Crystals that contain titanium compared by formation energy and mean nearest-neighbour distance

All values in the table are calculated. They cover the formation energy and mean nearest-neighbour distance of 20 crystals that contain titanium and come from PBEsol runs in VASP.

| crystal | structure | formation energy (eV/atom) | mean nearest-neighbour distance (Å) |
|---|---|---|---|
| TiRe7 | P2/m | 0.0777 | 2.62 |
| TiNiPtRu | P4mm | -0.3031 | 2.57 |
| TiNbAl2W2C2 | P3m1 | -0.4251 | 2.28 |
| TiTa2Ru3 | P4/mmm | -0.4435 | 2.68 |
| TiHgN2 | P6_3/mmc | -0.4462 | 2.08 |
| Ti2Co3Si4 | P-3m1 | -0.4812 | 2.32 |
| TiVSi4 | Amm2 | -0.5238 | 2.47 |
| ZrTiSi2Ge2 | F222 | -0.5783 | 2.63 |
| Ti5NiPd2Si8 | Pm | -0.6288 | 2.45 |
| Ti3Ta3Al2C4 | P3m1 | -0.7573 | 2.24 |
| TiCuS2 | R-3m | -0.9294 | 2.20 |
| TiV2CN2 | P-6m2 | -1.0444 | 2.08 |
| TiNb3CN3 | P4/mmm | -1.2298 | 2.18 |
| TiMoN2 | Pmm2 | -1.2934 | 2.13 |
| Hf4TiCrC2N4 | Amm2 | -1.4197 | 2.14 |
| TiRu2WO8 | P2/m | -1.8449 | 1.94 |
| TiSiSn2O8 | I-4m2 | -2.1968 | 1.78 |
| HfTiPb2O6 | Pmm2 | -2.5297 | 2.04 |
| TiSiO4 | F-43m | -2.9618 | 1.66 |
| HfTiO4 | Pmc2_1 | -3.2734 | 1.89 |

The formation energy ranges from -3.2734 eV/atom for HfTiO4 to 0.0777 eV/atom for TiRe7. On the whole, the mean nearest-neighbour distance is larger where the formation energy is higher. Not every pair fits. TiNbAl2W2C2 has a formation energy of -0.4251 eV/atom and ZrTiSi2Ge2 one of -0.5783 eV/atom, yet the mean nearest-neighbour distance of TiNbAl2W2C2 (2.28 Å) is smaller than that of ZrTiSi2Ge2 (2.63 Å). TiHgN2 and Ti3Ta3Al2C4 go against the tendency too. Although the formation energy of TiHgN2 (-0.4462 eV/atom) is higher than that of Ti3Ta3Al2C4 (-0.7573 eV/atom), the mean nearest-neighbour distance of TiHgN2 (2.08 Å) is smaller than that of Ti3Ta3Al2C4 (2.24 Å). The formation energy hardly separates TiTa2Ru3 (-0.4435 eV/atom) from TiHgN2 (-0.4462 eV/atom), yet their mean nearest-neighbour distances are 2.68 Å and 2.08 Å. The 5 crystals that contain oxygen have a mean formation energy of -2.5613 eV/atom, against -0.6951 eV/atom for the rest.

Bear in mind that some of these crystals exist only on paper, and calculations of this kind do not tell us which can be made.